Using VASP at the PBEsol level, we calculated the band gap, ionisation energy, electron affinity and mean nearest-neighbour distance of 9 films that contain scandium. The results are tabulated below.

```
crystal,crystal structure,film,band gap (eV),ionisation energy (eV),electron affinity (eV),mean nearest-neighbour distance (Å)
ScAlP2(11-20),P3m1,8.0 Å,1.36,5.06,3.7,2.3769
Sc2TiSiO7(010),Cm,13.0 Å,3.81,6.31,2.5,1.7765
Sc2SeC(11-20),R3m,5.6 Å,0.72,3.56,2.8,2.2046
ScInO3(100),C2/m,11.5 Å,2.03,6.19,4.2,2.0483
Y2ScInN4(11-20),R-3m,5.0 Å,0.30,3.37,3.1,2.1685
ScAl2InN4(110),Imma,4.3 Å,1.18,4.32,3.1,2.0636
Sc5Al3In2N10(11-20),–,"8 Å, In at the surface",0.24,3.68,3.4,2.0839
YSc2AlInN5(010),Imm2,6.9 Å,0.85,3.88,3.0,2.1790
ScAl3N4(010),Cm,6.4 Å,2.55,5.08,2.5,1.8537
```

On the whole, the ionisation energy tends to fall as the mean nearest-neighbour distance rises. ScAlP2(11-20) and Y2ScInN4(11-20) go against this tendency. ScAlP2(11-20) has the larger mean nearest-neighbour distance (2.3769 Å against 2.1685 Å), yet its ionisation energy is higher (5.06 eV against 3.37 eV). A near-identical mean nearest-neighbour distance, 2.0483 Å for ScInO3(100) and 2.0636 Å for ScAl2InN4(110), does not bring a similar ionisation energy. The values are 6.19 eV and 4.32 eV. ScAlP2(11-20) tops the table for mean nearest-neighbour distance with 2.3769 Å, while Sc2TiSiO7(010) comes last with 1.7765 Å.